Here we look at 10 crystals of space group P6_3mc that contain oxygen. For each one, the table gives the density and maximum zone-centre phonon frequency without LO shift as calculated with PBEsol using the unnamed code. Calculations of this kind do not tell us whether all of these crystals can be made, and some of them exist only on paper.

| crystal | density (g/cm³) | max. phonon at Γ, no LO shift (cm⁻¹) |
|---|---|---|
| Mg2Ni3O8 | 4.632 | 725.92 |
| CuCNO | 3.665 | 2362.55 |
| YInCO | 6.255 | 562.31 |
| ZnO | 5.741 | 541.07 |
| Mg2Pd3O8 | 5.736 | 664.33 |
| YAlCO | 4.524 | 771.50 |
| YGaCO | 5.758 | 643.05 |
| Mg2Pt3O8 | 8.596 | 658.62 |
| HfGeO4 | 3.453 | 1010.98 |
| GeSnO4 | 2.868 | 1018.88 |

Among these crystals, Mg2Pt3O8 has the highest density (8.596 g/cm³). The lowest value, 2.868 g/cm³, is found for GeSnO4. As a general pattern, the density tends to be lower where the maximum zone-centre phonon frequency without LO shift is higher. Some crystals may not follow it. Exceptions do occur, such as Mg2Pt3O8 compared with ZnO. With 658.62 cm⁻¹ against 541.07 cm⁻¹, Mg2Pt3O8 has the higher maximum zone-centre phonon frequency without LO shift, but its density (8.596 g/cm³) is higher than that of ZnO (5.741 g/cm³).